## Crystals that contain fluorine compared by band gaps

For 8 crystals that contain fluorine, the band gaps shown below come from calculations with PBE+D3, run in VASP 6.6.1. The structures themselves come from an earlier relaxation with PBE. Mean atomic mass comes straight from the formula rather than from the calculations.

```json
[
  {"crystal": "CaF2 (fluorite)", "mean atomic mass (u)": 26.0, "band gap (eV)": 7.110},
  {"crystal": "Li2SnF6 (P-31m)", "mean atomic mass (u)": 27.4, "band gap (eV)": 5.008},
  {"crystal": "Na5AgF6 (P2/m)", "mean atomic mass (u)": 28.1, "band gap (eV)": 2.453},
  {"crystal": "CaClF (P6_3/mmc)", "mean atomic mass (u)": 31.5, "band gap (eV)": 5.546},
  {"crystal": "CuF2 (P2_1/c)", "mean atomic mass (u)": 33.8, "band gap (eV)": 0.000},
  {"crystal": "Cu2SnF6 (P-31m)", "mean atomic mass (u)": 40.0, "band gap (eV)": 0.000},
  {"crystal": "Ag2SnF6 (P-31m)", "mean atomic mass (u)": 49.8, "band gap (eV)": 1.185},
  {"crystal": "Hg2SnF6 (P-31m)", "mean atomic mass (u)": 70.4, "band gap (eV)": 0.548}
]
```

By and large, the larger the band gap, the lower the mean atomic mass. The tendency has exceptions, among them Ag2SnF6 and CuF2. Although the band gap of Ag2SnF6 is larger, at 1.185 eV against 0.000 eV, its mean atomic mass is higher: 49.8 u against 33.8 u. With PBE+D3, calculated band gaps tend to fall below the measured values.